# The basal-plane product of resistivity and mean free path, c-axis Drude plasma energy and volume per atom of crystals of space group P3m1

The basal-plane product of resistivity and mean free path, c-axis Drude plasma energy and volume per atom of 11 crystals of space group P3m1 are shown below. They were computed with the unnamed code at the r2SCAN level.

| crystal | basal-plane product of resistivity and mean free path (×10⁻¹⁶ Ω m²) | c-axis Drude plasma energy (eV) | volume per atom (Å³) |
|---|---|---|---|
| HfTiAsC | 10.22 | 2.2 | 14.7 |
| TiAl2Ag | 10.46 | 3.4 | 16.4 |
| Hf2NbC2N | 13.32 | 3.4 | 11.8 |
| WSiC2 | 16.68 | 3.9 | 11.5 |
| TiNbC | 8.20 | 4.2 | 13.5 |
| TaWMoN3 | 7.90 | 4.5 | 10.4 |
| In2AuPd2 | 9.56 | 5.0 | 19.3 |
| CuAgIrRu | 5.89 | 5.1 | 14.2 |
| CuAgRhIr | 6.91 | 5.3 | 14.3 |
| TaWMo | 9.47 | 7.3 | 16.4 |
| GaCu | 7.30 | 8.1 | 14.0 |

The volume per atom of In2AuPd2 is 19.3 Å³. This is the largest value in the table. The volume per atom of TaWMoN3 is the smallest, at 10.4 Å³. No clear link between the c-axis Drude plasma energy and the volume per atom appears in these data. In2AuPd2 and CuAgIrRu show how the volume per atom can differ at a similar c-axis Drude plasma energy. The c-axis Drude plasma energy is 5.0 eV and 5.1 eV. The volume per atom is 19.3 Å³ and 14.2 Å³.